### Computed density and lattice parameter c of crystals of space group Pm that contain gold

Below are 6 crystals of space group Pm that contain gold with their density and lattice parameter c. Each value was calculated in the unnamed code with r2SCAN.

```
crystal,density (g/cm³),c (Å)
Ca3Ag2AuSb2P,6.50,7.37
Y2Au2SO3,7.42,6.96
Al2AgAu,8.75,6.57
CuAg3Au2Sn2,11.65,6.11
In2AgAu5O4,10.02,6.05
Ag5AuSn2,10.73,6.04
```

As a rule of thumb, a larger lattice parameter c comes with a lower density in this table. Some crystals do not follow it. Compare CuAg3Au2Sn2 and In2AgAu5O4. CuAg3Au2Sn2 has the larger lattice parameter c, 6.11 Å against 6.05 Å. But its density is higher, 11.65 g/cm³ against 10.02 g/cm³. Ca3Ag2AuSb2P has the largest lattice parameter c in the table, 7.37 Å. Ag5AuSn2 has the smallest lattice parameter c, 6.04 Å.